### Fermi velocity and density of states near the Fermi level computed for a set of crystals of four elements

Below are the Fermi velocity and density of states near the Fermi level of 12 crystals of four elements. They were calculated with Quantum ESPRESSO, using WC. The geometries had been relaxed with a different method, PBEsol, prior to these calculations.

| crystal | mean Fermi velocity (×10⁵ m/s) | DOS within 0.2 eV of the Fermi level (states/eV per atom) |
|---|---|---|
| TaWCN (R3m) | 6.62 | 0.324 |
| TaVCN (R3m) | 4.72 | 0.416 |
| MnFeCoPd (P4mm) | 1.97 | 1.250 |
| AlWPC (P3m1) | 5.83 | 0.535 |
| LuYMgOs (F-43m) | 4.61 | 0.594 |
| MnCoPdPt (P4mm) | 3.20 | 0.848 |
| TaMoCN (R3m) | 5.77 | 0.349 |
| AlWCO (P3m1) | 3.29 | 0.431 |
| FeCuTeSe (R3m) | 3.68 | 0.692 |
| CuRuTeSe (R3m) | 4.20 | 0.498 |
| TaNbCN (R3m) | 7.78 | 0.294 |
| YZrHCl (R3m) | 1.53 | 1.099 |

Of all entries, the density of states near the Fermi level of MnFeCoPd was highest (1.250 states/eV per atom), and that of TaNbCN was lowest (0.294 states/eV per atom). As a tendency, the Fermi velocity was lower for crystals with a higher density of states near the Fermi level. One exception was LuYMgOs: its density of states near the Fermi level was higher than that of AlWCO (0.594 states/eV per atom against 0.431 states/eV per atom), yet its Fermi velocity was higher (4.61 ×10⁵ m/s against 3.29 ×10⁵ m/s). Another exception was found for AlWPC and TaVCN. The density of states near the Fermi level of AlWPC, 0.535 states/eV per atom, was higher than that of TaVCN, 0.416 states/eV per atom, but the Fermi velocity of AlWPC, 5.83 ×10⁵ m/s, was higher than that of TaVCN, 4.72 ×10⁵ m/s. Averaged over the 6 crystals that contain carbon, the density of states near the Fermi level was 0.392 states/eV per atom. For the remaining crystals the mean was 0.830 states/eV per atom.